For 8 crystals of space group Fmm2, the density, volume per atom and minimum optical phonon frequency were calculated with MACE-MPA-0 using MACE and are given below.

| crystal | density (g/cm³) | volume per atom (Å³) | min. optical phonon at Γ (cm⁻¹) |
|---|---|---|---|
| Cs2Sr8Si3S5 | 3.45 | 32.402 | −25.8 |
| Ti2W2C3N | 10.34 | 10.308 | 138.3 |
| Mn3CoB2 | 7.85 | 8.646 | 164.9 |
| Al3InNi2 | 5.74 | 15.086 | 114.3 |
| Si3SnO8 | 2.27 | 20.214 | −136.5 |
| Fe3NiB2 | 7.65 | 8.966 | 77.2 |
| Al3Cu2Pt | 7.76 | 14.369 | 35.9 |
| Ta10Si3Ge3 | 13.56 | 16.162 | 90.4 |

Among these crystals, the minimum optical phonon frequency is highest for Mn3CoB2, at 164.9 cm⁻¹, and lowest for Si3SnO8, at −136.5 cm⁻¹. The minimum optical phonon frequency and the volume per atom tend to run in opposite directions: a higher minimum optical phonon frequency usually comes with a smaller volume per atom. The tendency fails for Al3InNi2 and Fe3NiB2. Although Al3InNi2 has the higher minimum optical phonon frequency, 114.3 cm⁻¹ against 77.2 cm⁻¹, its volume per atom of 15.086 Å³ is larger than the 8.966 Å³ of Fe3NiB2. Ta10Si3Ge3 is also an exception: its minimum optical phonon frequency is higher than that of Al3Cu2Pt (90.4 cm⁻¹ against 35.9 cm⁻¹), yet its volume per atom is larger (16.162 Å³ against 14.369 Å³). The 3 crystals that contain silicon have a mean minimum optical phonon frequency of −24.0 cm⁻¹. For the others, the mean is 106.1 cm⁻¹. A negative frequency in this table stands for an imaginary phonon mode, which shows that the structure as listed is not stable.